**Comparison of change in volume per atom and distance to the site's neighbours across point defects in crystals that contain tellurium**

For 7 point defects in crystals that contain tellurium, the change in volume per atom and distance to the site's neighbours were calculated with r2SCAN+D3(BJ) in GPAW. The results follow.

```
crystal    crystal structure                     defect  change in volume (%)  mean distance to neighbours (Å)
Te                    P3_221                    3.7% Sb                 2.663                            2.888
HgTe             zinc blende                     25% Bi                 1.340                            2.828
GaInTe2                 P3m1                   5.56% Br                -0.672                            2.853
Al2TeSe               P6_3mc  P-doped, cell of 32 atoms                -1.767                            2.358
Bi2TeSe2                R-3m                   12.5% As                -1.939                            2.843
ZnCdTe2                 P3m1                     25% As                -6.688                            2.522
BiSbTe2Se                 Pm                     25% As                -7.642                            2.965
```

The data give no clear trend of change in volume per atom with distance to the site's neighbours.